Using GPAW at the PBE level, we have calculated the defect formation energy and outward shift of the neighbours of 14 point defects in crystals that contain silicon. The results are collected in the table below.

```
crystal   crystal structure                                                                                          defect  defect formation energy (eV)  mean outward shift of neighbours (Å)
Si2GeC                   Cm                     Si-on-C antisite, +2% biaxial strain in the (10-10) plane, cell of 32 atoms                         -1.15                                 0.331
Si4Ge3C               P-43m                                                             Si-on-Ge antisite, cell of 32 atoms                         -0.14                                -0.043
W3Si4Ge2               Fmm2                                      Ge-on-Si antisite (next to 5 Si and 5 W), cell of 27 atoms                          0.64                                 0.024
PtRuSiGe               P2_1                                                                    Si vacancy, cell of 31 atoms                          1.12                                -0.055
SiGe3S8                  C2                                                       S vacancy (site 1 of 4), cell of 23 atoms                          1.26                                -0.350
VCoSi          half-Heusler                                                              Co-on-V antisite, cell of 24 atoms                          2.30                                -0.015
SiGe5N8                R-3m                                                      N vacancy (next to 4 Ge), cell of 27 atoms                          2.32                                -0.024
LaAlSi               I4_1md                                                             La-on-Al antisite, cell of 30 atoms                          2.53                                 0.181
Si3Ge5                P-42m              Ge vacancy (next to 4 Ge), −1% biaxial strain in the (001) plane, cell of 31 atoms                          2.58                                -0.310
Si13Ge3                  Cm                                                     Si vacancy (site 9 of 13), cell of 31 atoms                          2.81                                 0.208
Si3Ge                  P3m1  Si vacancy (next to 1 Ge and 3 Si), −1.5% biaxial strain in the (0001) plane, cell of 35 atoms                          3.00                                -0.205
HfSiSe               P4/nmm                                                                    Se vacancy, cell of 23 atoms                          3.63                                 0.003
Si3Ge3N8                P-6                                                                    Si vacancy, cell of 27 atoms                         11.12                                 0.112
HfSiO4                 Cmmm                                                                    Si vacancy, cell of 23 atoms                         11.58                                 0.337
```

The Si vacancy in HfSiO4 shows the largest outward shift of the neighbours of the set (0.337 Å). At the other end lies the S vacancy in SiGe3S8, with -0.350 Å. Within this set, the outward shift of the neighbours shows no evident dependence on the defect formation energy. The La-on-Al antisite in LaAlSi and the Ge vacancy in Si3Ge5 have nearly the same defect formation energy (2.53 eV and 2.58 eV) but clearly different values of the outward shift of the neighbours (0.181 Å and -0.310 Å). Only neutral defects are considered, and their energies correspond to atoms being exchanged with the pure elements.